We calculate the density of states near the Fermi level, lattice parameter a and product of resistivity and mean free path of 15 crystals of the CsCl type with r2SCAN in the unnamed plane-wave code, and the following table reports the results.

```
crystal  DOS within 0.2 eV of the Fermi level (states/eV per atom)   a (Å)  resistivity × mean free path (×10⁻¹⁶ Ω m²)
OsSi                                                          0.12  2.9357                                       16.06
AlRh                                                          0.24  2.9776                                       17.37
AlRu                                                          0.76  2.9814                                        5.55
TiOs                                                          0.19  3.0806                                       21.96
ReW                                                           0.81  3.1310                                        5.11
CoSn                                                          0.29  3.1359                                       15.08
TaV                                                           1.62  3.1551                                        3.97
NbV                                                           1.78  3.1555                                        3.73
TiAl                                                          0.95  3.1720                                        8.96
HfOs                                                          0.14  3.2448                                       27.80
ScPt                                                          0.53  3.2848                                        7.51
ZrMo                                                          1.69  3.3334                                        3.95
ScAg                                                          0.71  3.4139                                        9.93
AuSn                                                          0.41  3.5181                                        7.69
LiLu                                                          0.89  3.6247                                       13.37
```

The product of resistivity and mean free path spans a range from 3.73 ×10⁻¹⁶ Ω m² for NbV to 27.80 ×10⁻¹⁶ Ω m² for HfOs. As a rule, though not without exception, the crystals with the higher density of states near the Fermi level show the smaller product of resistivity and mean free path. One exception concerns LiLu and ScPt: LiLu has the higher density of states near the Fermi level, 0.89 states/eV per atom compared with 0.53 states/eV per atom, but its product of resistivity and mean free path, 13.37 ×10⁻¹⁶ Ω m², is larger than the 7.51 ×10⁻¹⁶ Ω m² of ScPt. The tendency fails again for TiAl and AlRu. TiAl has the higher density of states near the Fermi level, 0.95 states/eV per atom against 0.76 states/eV per atom, while its product of resistivity and mean free path of 8.96 ×10⁻¹⁶ Ω m² remains larger than the 5.55 ×10⁻¹⁶ Ω m² we find for AlRu. A mean product of resistivity and mean free path of 21.94 ×10⁻¹⁶ Ω m² characterizes the 3 crystals that contain osmium, compared with 8.52 ×10⁻¹⁶ Ω m² for the others.